A survey of maximum zone-centre phonon frequency without LO shift and mean nearest-neighbour distance in crystals of space group I4/mmm

Here we compare 18 crystals of space group I4/mmm in terms of their maximum zone-centre phonon frequency without LO shift and mean nearest-neighbour distance. The values were computed with MACE-MPA-0, using MACE 0.3.16.

```
crystal	max. phonon at Γ, no LO shift (cm⁻¹)	mean nearest-neighbour distance (Å)
SrMnPb2	151	3.1101
TaPt2	168	2.7580
SrCdFeBi	180	2.9949
Fe2NiPt5	224	2.7275
Cs2Rb2Br2O	244	2.9843
TaCr2W2	256	2.6435
KMn2As2	265	2.6090
Ni5Pd3	267	2.6064
Al3Mo	325	2.6390
Ti4CdP4S	338	2.4280
Zr3RuN4	357	2.2332
InCd2AsO2	396	2.3459
Na5Ag3O4	521	2.2170
BaBe2As2	544	2.5665
Ba2ZnN2	635	2.1573
Y2Al3N5	825	1.9910
Ca4TaNbAl2O12	994	2.0538
MoC2	1080	1.6941
```

As a rule, crystals with a larger mean nearest-neighbour distance tend to have a lower maximum zone-centre phonon frequency without LO shift, though the tendency is not strict. The tendency breaks down for BaBe2As2 and Zr3RuN4: BaBe2As2 has the larger mean nearest-neighbour distance of the two (2.5665 Å against 2.2332 Å), yet its maximum zone-centre phonon frequency without LO shift (544 cm⁻¹) is higher than that of Zr3RuN4 (357 cm⁻¹). In this set, no crystal exceeds MoC2 in maximum zone-centre phonon frequency without LO shift (1080 cm⁻¹), and none falls below SrMnPb2 (151 cm⁻¹).